Calculations with PBEsol in VASP 6.6.1 gave the minimum direct gap and mean nearest-neighbour distance of 12 films with (001) faces, which the table reports.

```
crystal         crystal structure                     film  minimum direct gap (eV)  mean nearest-neighbour distance (Å)
CsBr(001)               rock salt                    3.6 Å                     4.21                               3.6001
PbSe(001)               rock salt                    9.1 Å                     0.68                               2.9621
NaCl(001)                       –  14 Å, Na at the surface                     5.01                               2.7825
RbF(001)                rock salt                   14.0 Å                     5.06                               2.7747
PbS(001)                rock salt                   11.7 Å                     1.11                               2.7395
AgCl(001)               rock salt                   13.6 Å                     2.30                               2.6983
ScGaN2(001)                 Fd-3m                   10.9 Å                     1.56                               2.1324
Mg2ZnCdO4(001)                  –  12 Å, Cd at the surface                     0.64                               2.1020
ZrHfO4(001)                  P2_1                   10.5 Å                     2.34                               2.0202
AlN(001)                rock salt                    8.1 Å                     3.38                               2.0104
LuNbO4(001)                  P2/c                    5.2 Å                     3.98                               1.9142
SiGeO4(001)                P2_1/c                    4.7 Å                     4.26                               1.6562
```

The mean nearest-neighbour distance ranges from 1.6562 Å for SiGeO4(001) to 3.6001 Å for CsBr(001). The minimum direct gap and the mean nearest-neighbour distance appear unrelated in these data.